**Crystals that contain hafnium: band gaps**

The following table gives band gaps for 10 crystals that contain hafnium. These are calculated values, obtained with VASP 6.6.1 at the SCAN level. The geometries used here are those obtained from an earlier relaxation with PBE. The mean atomic mass column comes from the formula alone and involves no calculation.

| crystal | band gap (eV) | mean atomic mass (u) |
|---|---|---|
| ZrHfTi2O8 (P2) | 3.2 | 41.12 |
| MgHfO3 (R3c) | 5.7 | 50.16 |
| HfSiC2 (P6_3mc) | 1.4 | 57.65 |
| Zr2HfCrN4 (R3m) | 0.0 | 58.62 |
| CsYHf2O6 (P4/mmm) | 3.4 | 67.48 |
| HfSn5C6 (P31m) | 1.8 | 70.34 |
| Hf3TiN4 (R-3m) | 0.0 | 79.92 |
| HfTaC2 (P-6m2) | 0.0 | 95.87 |
| Hf3TaFe8 (P3m1) | 0.0 | 96.93 |
| HfNiPtSi2 (I-4m2) | 0.0 | 97.69 |

There is a general tendency for the mean atomic mass to be lower where the band gap is larger. Compare CsYHf2O6 with HfSiC2: band gap 3.4 eV against 1.4 eV, mean atomic mass 67.48 u against 57.65 u. Here the larger band gap comes with a higher mean atomic mass, contrary to the tendency. HfSn5C6 and Zr2HfCrN4 should be flagged as well. In spite of the larger band gap of HfSn5C6 (1.8 eV, compared with 0.0 eV for Zr2HfCrN4), the mean atomic mass of HfSn5C6 is higher, at 70.34 u against 58.62 u. The 3 crystals that contain oxygen have a mean band gap of 4.1 eV, against 0.5 eV for the remainder.